# Maximum atomic spin moment and maximum gap near the Fermi level of point defects in crystals that contain oxygen

This table holds calculated maximum atomic spin moment and maximum gap near the Fermi level for 11 point defects in crystals that contain oxygen. The method was PBE, run in VASP. The structures were relaxed beforehand with r2SCAN.

```
crystal     crystal structure                                      defect  max. spin moment of an atom (μB)  max. gap near the Fermi level (eV)
BPO4                      I-4                  Si-doped, cell of 30 atoms                              0.17                                 7.2
RbCOF3                 P2_1/c                   N-doped, cell of 24 atoms                              0.57                                 3.9
ZrSiO4                     C2                                      25% Ga                              0.40                                 3.3
Al3GaO6                    Cm                   N-doped, cell of 40 atoms                              0.46                                 3.1
ZnCdSiGeO6                 R3                  Al-doped, cell of 40 atoms                              0.07                                 2.5
ScAlO3                    R3c                                      25% Pb                              0.25                                 2.4
ZrGeO4                 P4/nbm                  Bi-doped, cell of 24 atoms                              0.18                                 2.2
YAlO3                     R32                  Ge-doped, cell of 40 atoms                              0.31                                 1.9
SiGeSn2O8                  P2  Sn vacancy (site 1 of 2), cell of 47 atoms                              0.55                                 1.9
AlGa2InO6                  R3                  Hg-doped, cell of 40 atoms                              0.18                                 1.6
BiAsO4                 P2_1/c            H interstitial, cell of 25 atoms                              0.22                                 1.6
```

Knowing the maximum gap near the Fermi level of a crystal here does not help to guess its maximum atomic spin moment.